## Computed lattice parameter a, band gap, lattice parameter b and formation energy across crystals of space group Pmm2 that contain bromine

The table below lists the lattice parameter a, band gap, lattice parameter b and formation energy of 6 crystals of space group Pmm2 that contain bromine, all calculated with PBEsol in Quantum ESPRESSO.

```
crystal         a (Å)  band gap (eV)  b (Å)  formation energy (eV/atom)
CuAuIBr        4.2038          0.000  4.255                     -0.1212
SrCdAsBr       4.5223          0.000  6.042                     -0.9246
SrHgAsBr       4.6825          0.000  5.881                     -0.9281
Ca2Mg2As2IBr   4.5359          0.990  4.715                     -0.9786
CaMgAsBr       4.6260          0.998  4.738                     -1.0505
Ca6As2IBr3Cl2  5.7500          1.420  5.919                     -1.8933
```

On the whole, a larger lattice parameter a goes along with a lower formation energy in this set. One pair that goes against the trend is SrHgAsBr and Ca2Mg2As2IBr. The lattice parameter a is 4.6825 Å for SrHgAsBr and 4.5359 Å for Ca2Mg2As2IBr, while the formation energy is -0.9281 eV/atom and -0.9786 eV/atom, so the formation energy of SrHgAsBr is higher despite its larger lattice parameter a. For the 3 crystals that contain calcium, the mean lattice parameter a is 4.9706 Å. The rest of the table averages 4.4695 Å.

Band gaps calculated with PBEsol are usually smaller than the measured ones. Keep in mind that this kind of calculation says nothing about whether every one of these crystals can be made. Some are known only on paper.